Here are 7 crystals that contain cobalt, each with its shear modulus, elastic constant C13, bulk modulus and mean nearest-neighbour distance as calculated using PET-OMat-S in UPET 0.3.1.

| crystal | shear modulus (GPa) | C13 (GPa) | bulk modulus (GPa) | mean nearest-neighbour distance (Å) |
|---|---|---|---|---|
| Fe2CoNi2Pt5 (P4mm) | 87.0 | 108.87 | 151.6 | 2.66 |
| Mn4Co3Ni (P4/mmm) | 83.1 | 124.53 | 162.1 | 2.48 |
| TiTaCo6 (P-6m2) | 89.5 | 124.27 | 207.3 | 2.49 |
| Fe9CoPt2 (P4/mmm) | 61.1 | 154.41 | 165.8 | 2.52 |
| InCo2Cu (P3m1) | 31.2 | 86.72 | 116.1 | 2.54 |
| TiTaCoRu (P4mm) | 74.5 | 165.16 | 201.0 | 2.64 |
| MgCoO2 (P3m1) | 35.7 | 93.37 | 119.8 | 2.00 |

As a loose trend, the bulk modulus is higher in those crystals whose elastic constant C13 is higher. The trend is not without exceptions. The elastic constant C13 of Fe9CoPt2 is higher than that of TiTaCo6, 154.41 GPa compared with 124.27 GPa, but the bulk modulus of Fe9CoPt2 is lower: 165.8 GPa against 207.3 GPa. The elastic constant C13 of Mn4Co3Ni (124.53 GPa) is close to that of TiTaCo6 (124.27 GPa), but the bulk modulus is not: 162.1 GPa for Mn4Co3Ni, 207.3 GPa for TiTaCo6. For elastic constant C13, TiTaCoRu sits at the upper end of the table with 165.16 GPa and InCo2Cu at the lower end with 86.72 GPa.